Table of crystals of space group P4/mmm with volume per atom, density and minimum direct gap

Here we collect volume per atom, density and minimum direct gap of 9 crystals of space group P4/mmm, each value calculated with PBE+D3(BJ) using Quantum ESPRESSO.

| crystal | volume per atom (Å³) | density (g/cm³) | minimum direct gap (eV) |
|---|---|---|---|
| Na4SrTe2F2 | 29.7 | 2.935 | 0.84 |
| Rb4SrSe2F2 | 41.2 | 2.804 | 1.20 |
| Rb5PI2 | 55.4 | 2.669 | 0.72 |
| Rb5PH2 | 36.6 | 2.611 | 0.44 |
| Na4SrSe2F2 | 26.9 | 2.575 | 1.55 |
| K4SrSe2F2 | 36.0 | 2.253 | 1.31 |
| K5PH2 | 30.2 | 1.570 | 0.62 |
| Na5PH2 | 20.7 | 1.484 | 0.50 |
| Li5PH2 | 12.5 | 1.123 | 0.73 |

- Na4SrTe2F2 has the highest density in the table, at 2.935 g/cm³, and Li5PH2 the lowest, at 1.123 g/cm³.
- We see a general tendency for a larger volume per atom to go with a higher density.
- Compare Rb5PH2 with Na4SrTe2F2: the volume per atom of Rb5PH2 is larger (36.6 Å³ against 29.7 Å³), and still its density is lower, at 2.611 g/cm³ against 2.935 g/cm³.
- One more counterexample comes from K5PH2 and Na4SrSe2F2. For volume per atom, we get 30.2 Å³ for K5PH2 and 26.9 Å³ for Na4SrSe2F2. For density, we get 1.570 g/cm³ for K5PH2 and 2.575 g/cm³ for Na4SrSe2F2. So K5PH2 has the larger volume per atom but the lower density.
- Mean atomic mass over volume per atom gives the density. In units of u and Å³, the quotient needs a factor of 1.6605 to give g/cm³.
- A close match in volume per atom (29.7 Å³ for Na4SrTe2F2, 30.2 Å³ for K5PH2) goes with a clear difference in density (2.935 g/cm³ against 1.570 g/cm³).
- For the 4 entries that contain hydrogen, the mean density comes to 1.697 g/cm³. The other entries give 2.647 g/cm³.